With r2SCAN in the unnamed plane-wave code, the volume per atom and minimum direct gap were calculated for 13 crystals that contain fluorine. The table collects the results. The mean atomic mass is not a result of the calculations. It follows directly from the chemical formula.

| crystal | structure | volume per atom (Å³) | mean atomic mass (u) | minimum direct gap (eV) |
|---|---|---|---|---|
| LiF | rock salt | 7.9 | 13.0 | 10.33 |
| PbF2 | fluorite | 17.3 | 81.7 | 5.08 |
| NaMgF3 | cubic perovskite | 11.8 | 20.9 | 7.52 |
| ZnF2 | anatase | 12.8 | 34.5 | 5.11 |
| Rb3AsF6 | Fm-3m | 20.2 | 44.5 | 4.80 |
| CaF2 | fluorite | 13.4 | 26.0 | 8.29 |
| KF | zinc blende | 25.3 | 29.0 | 5.95 |
| LiF | CsCl type | 8.0 | 13.0 | 9.64 |
| CrF6 | R-3 | 13.1 | 23.7 | 2.21 |
| MnTlF3 | cubic perovskite | 15.2 | 63.3 | 2.87 |
| KF | rock salt | 18.8 | 29.0 | 6.91 |
| NaHF2 | R-3m | 11.6 | 15.5 | 7.89 |
| Rb2KAsF6 | Fm-3m | 18.7 | 39.9 | 4.98 |

Of all entries, LiF (rock salt) has the largest minimum direct gap (10.33 eV) and CrF6 the smallest (2.21 eV). As a tendency, mean atomic mass drops as minimum direct gap grows. Entries with a larger minimum direct gap generally show a lower mean atomic mass. Not every pair follows this. PbF2 has a larger minimum direct gap than CrF6, 5.08 eV against 2.21 eV, yet its mean atomic mass is higher: 81.7 u against 23.7 u. With a minimum direct gap of 8.29 eV against 7.52 eV for NaMgF3, CaF2 has the larger minimum direct gap of the two. Here too the tendency fails, since the mean atomic mass of CaF2 (26.0 u) is higher than that of NaMgF3 (20.9 u). Similar minimum direct gap (5.08 eV for PbF2, 5.11 eV for ZnF2) goes here with a clearly different mean atomic mass (81.7 u and 34.5 u).